This table holds the band gaps that I calculated for 13 crystals that contain cadmium. The calculations were done with LDA in GPAW. For the structures, I used those obtained earlier by relaxation with r2SCAN. The mean atomic mass is not a result of the calculations. It follows directly from the formula.

| crystal | structure | band gap (eV) | mean atomic mass (u) |
|---|---|---|---|
| Zn2CdHg3Te6 | P3m1 | 0.00 | 134.2 |
| Cd2PbTe2Se | Cm | 0.95 | 127.7 |
| CdSnAs2 | I-42d | 0.00 | 95.2 |
| Cd5Hg3SeS7 | P3m1 | 0.00 | 91.7 |
| Ba2CdS3 | Pnma | 1.90 | 80.5 |
| CdSnS2 | P-4m2 | 0.49 | 73.8 |
| Zn2CdHgS4 | P3m1 | 0.47 | 71.5 |
| Zn6Cd6TeSe2S9 | P31m | 0.75 | 68.4 |
| K4CdAs2 | R-3m | 0.51 | 59.8 |
| NaCdSi | P4/nmm | 0.00 | 54.5 |
| CdCu2SiS4 | Ama2 | 0.00 | 49.5 |
| Zn5CdO6 | Cm | 0.39 | 44.6 |
| Mg6ZnCdS8 | P-1 | 1.45 | 36.3 |

Within this set, the mean atomic mass does not follow the band gap in any recognizable manner.

As is usual for LDA, the calculated band gaps are expected to be smaller than measured ones.